Overview of work function and density of states near the Fermi level in films that contain titanium

The values of work function and density of states near the Fermi level shown here for 16 films that contain titanium come from r2SCAN calculations carried out in GPAW. Structures were not relaxed in these runs but taken from a prior relaxation with PBE.

```
crystal,crystal structure,film,work function (eV),DOS within 0.2 eV of the Fermi level (states/eV per atom)
Ti2AuPt(100),–,"9 Å, Au at the surface",4.60,1.10
TiTa2W3(100),P2/m,11.2 Å,3.79,1.11
TiSiGe(001),C2/c,10.9 Å,3.96,0.62
HfTi2C3(10-10),P-3m1,10.9 Å,4.04,0.44
ZrTiN2(110),P4/mmm,8.9 Å,2.24,0.43
TiNbAl6(010),C2/m,5.8 Å,4.41,0.71
TiNb(0001),–,"9 Å, Nb at the surface",4.83,1.86
TiAl(11-20),WC type,7.2 Å,3.41,0.74
Ti3H4Cl2(101),–,"8 Å, Cl at the surface",3.90,0.37
TiTaSi2(11-20),R-3m,3.6 Å,4.50,0.53
TiTa(0001),–,"9 Å, Ta at the surface",4.99,1.69
TiCoSi(100),Pnma,6.1 Å,4.70,0.85
TiPt(100),Pmma,11.6 Å,4.26,1.02
ZrTiSi2(010),–,"14 Å, Zr at the surface",2.56,0.49
TiGa3(100),I4/mmm,7.6 Å,4.45,0.67
TiSi2(110),Cmcm,10.3 Å,3.36,0.40
```

In this set, Ti3H4Cl2(101) has the lowest density of states near the Fermi level, at 0.37 states/eV per atom, and TiNb(0001) the highest density of states near the Fermi level, at 1.86 states/eV per atom. The density of states near the Fermi level and the work function go roughly together in this table, in that a higher density of states near the Fermi level usually comes with a larger work function. This does not hold for TiTa2W3(100) and TiTaSi2(11-20). The density of states near the Fermi level of TiTa2W3(100) is higher (1.11 states/eV per atom against 0.53 states/eV per atom), but its work function of 3.79 eV is smaller than the 4.50 eV of TiTaSi2(11-20). Another counter-example: although TiAl(11-20) has a higher density of states near the Fermi level than HfTi2C3(10-10) (0.74 states/eV per atom and 0.44 states/eV per atom respectively), its work function is smaller, at 3.41 eV compared with 4.04 eV.